### The minimum direct gap, electron affinity and ionisation energy of sheets that contain sulfur

The table lists the minimum direct gap, electron affinity and ionisation energy of 7 sheets that contain sulfur, calculated with rev-vdW-DF2 in CP2K. All structures had been relaxed with r2SCAN+D3(BJ) prior to the calculations reported here.

| crystal | form | minimum direct gap (eV) | electron affinity (eV) | ionisation energy (eV) |
|---|---|---|---|---|
| HfSn3S8 | 2 layers | 0.929 | 6.2 | 7.07 |
| Hf4TiSnS12 | single layer | 0.544 | 6.1 | 6.61 |
| HfS2 | 2 layers | 2.051 | 5.3 | 6.58 |
| ZrHf3Se3S5 | single layer | 0.890 | 5.4 | 6.15 |
| Ga3In3Se4S2 | single layer | 1.738 | 4.4 | 5.91 |
| MoSeS | single layer | 1.556 | 4.2 | 5.76 |
| GaInSeS | 2 layers | 1.875 | 4.0 | 5.53 |

Of all entries, the largest electron affinity belongs to HfSn3S8 (6.2 eV) and the smallest electron affinity to GaInSeS (4.0 eV). Crystals with a larger electron affinity generally have a higher ionisation energy as well. ZrHf3Se3S5 has a larger electron affinity than HfS2 (5.4 eV against 5.3 eV), yet its ionisation energy is lower, at 6.15 eV against 6.58 eV. Of the entries, 4 contain hafnium. Their electron affinity averages 5.8 eV, against 4.2 eV for the others.